## Density and mean nearest-neighbour distance computed for crystals of space group I4/mmm

Calculations with PET-MAD-S 1.6+D3(BJ) in UPET 0.3.1 give the density and mean nearest-neighbour distance of the 20 crystals of space group I4/mmm shown in the table. The mean atomic mass is not a result of the calculations. It follows directly from the chemical formula.

| crystal | density (g/cm³) | mean atomic mass (u) | mean nearest-neighbour distance (Å) |
|---|---|---|---|
| Sr2TiO4 | 5.1 | 41.01 | 2.105 |
| YSc4N5 | 4.7 | 33.88 | 2.201 |
| Y2Ti2S2O5 | 4.3 | 37.97 | 2.144 |
| Sc4InN5 | 5.3 | 36.47 | 2.219 |
| C | 3.4 | 12.01 | 1.515 |
| CsRb4Ca2As3 | 3.6 | 77.97 | 3.368 |
| Ba3Y2S6 | 3.9 | 71.11 | 2.722 |
| Ca4CBr4 | 3.7 | 54.66 | 2.781 |
| CaO2 | 3.4 | 24.03 | 1.807 |
| BaO2 | 5.8 | 56.44 | 1.874 |
| Cs4RbCa2As3 | 4.0 | 92.20 | 3.440 |
| SnF4 | 5.0 | 38.94 | 1.949 |
| Bi2SeO2 | 9.6 | 105.79 | 2.502 |
| Sc4AlN5 | 4.3 | 27.68 | 2.122 |
| Cs2AgBiCl6 | 4.3 | 79.54 | 2.904 |
| Sc3Al2N5 | 4.3 | 25.89 | 2.091 |
| Ag5Br4F | 6.3 | 87.80 | 2.557 |
| SrO2 | 4.8 | 39.87 | 1.857 |
| Sc4GaN5 | 4.9 | 31.96 | 2.168 |
| Ca4CI4 | 4.4 | 75.55 | 2.925 |

Reading down the mean nearest-neighbour distance column, the largest value is that of Cs4RbCa2As3, 3.440 Å, and the smallest value is that of C, 1.515 Å. Crystals with a larger mean nearest-neighbour distance tend to have a higher mean atomic mass as well. Compare YSc4N5 and BaO2: the mean nearest-neighbour distance is 2.201 Å for YSc4N5 and 1.874 Å for BaO2, so YSc4N5 has the larger mean nearest-neighbour distance. Its mean atomic mass, however, is lower: 33.88 u against 56.44 u. Consider Sc4AlN5 2.122 Å, Sc4GaN5 2.168 Å, Sc4InN5 2.219 Å. Only one element is exchanged, each time for the next one down the group, and the mean nearest-neighbour distance rises every time.